Here are formation energy and net spin moment per atom for 7 crystals that contain manganese. None of these are measured. They were calculated with PBE+U in VASP. Note on the mass column: it is taken from the formula, not from the calculations.

```
crystal    structure  formation energy (eV/atom)  net moment per atom (μB)  mean atomic mass (u)
MnNiGeO4        Imma                       -1.86                       0.0                 35.75
Mn9Co3O16      P-4m2                       -1.88                       0.1                 33.12
MnTl2NiF7       Imma                       -2.40                       0.2                 59.58
Mn4B6O15          P1                       -2.48                       0.0                 20.98
KMn2F6          Imma                       -2.93                       1.0                 29.22
RbKMn2F8        C2/m                       -2.95                       0.3                 32.20
Ca2MnAlO5       Ima2                       -3.04                       0.4                 26.90
```

Split the table in two. The 4 crystals that contain oxygen have a mean net spin moment per atom of 0.1 μB. The rest have a mean of 0.5 μB. Net spin moment per atom and formation energy tend to move in opposite directions. Where the net spin moment per atom is larger, the formation energy is usually lower. Compare Mn9Co3O16 with Mn4B6O15. Mn9Co3O16 has the larger net spin moment per atom: 0.1 μB against 0.0 μB. Its formation energy is higher, though: -1.88 eV/atom against -2.48 eV/atom.